Crystals of space group P6/mmm: density and volume per atom

For 12 crystals of space group P6/mmm, we worked out the density and volume per atom. The method was optB86b-vdW, and the program was VASP 6.6.1. The table shows the values. The mean atomic mass is fixed by the formula. The calculations do not change it.

| crystal | density (g/cm³) | mean atomic mass (u) | volume per atom (Å³) |
|---|---|---|---|
| ScB2 | 3.7 | 22.19 | 10.0 |
| ZrB2 | 6.1 | 37.61 | 10.2 |
| Ni6MoSi6 | 6.7 | 47.43 | 11.8 |
| TaB2 | 12.2 | 67.52 | 9.2 |
| LaNi5 | 8.5 | 72.06 | 14.0 |
| LaNi3Cu2 | 8.4 | 73.68 | 14.5 |
| NbGa2 | 8.1 | 77.45 | 15.9 |
| LaRu3Si2 | 8.3 | 83.05 | 16.6 |
| SrGa2Ir3 | 12.5 | 133.95 | 17.8 |
| SrGa2Au3 | 10.9 | 136.33 | 20.7 |
| CaPt6B2 | 13.9 | 136.91 | 16.4 |
| YPt6B2 | 14.4 | 142.33 | 16.4 |

In the table, the volume per atom ranges from 9.2 Å³ for TaB2 to 20.7 Å³ for SrGa2Au3. So SrGa2Au3 has the largest volume per atom and TaB2 the smallest volume per atom. Crystals with a larger volume per atom mostly have a higher mean atomic mass as well. This is a trend, not a strict rule. The trend does not hold for SrGa2Ir3 and YPt6B2. SrGa2Ir3 has a volume per atom of 17.8 Å³ and YPt6B2 one of 16.4 Å³. Still, the mean atomic mass of SrGa2Ir3 is lower: 133.95 u against 142.33 u. ZrB2 and TaB2 are also an exception. ZrB2 has the larger volume per atom (10.2 Å³ against 9.2 Å³), but its mean atomic mass is lower (37.61 u against 67.52 u). Compare LaRu3Si2 and YPt6B2. Their volume per atom is nearly equal, at 16.6 Å³ and 16.4 Å³. Their mean atomic mass differs clearly, at 83.05 u and 142.33 u.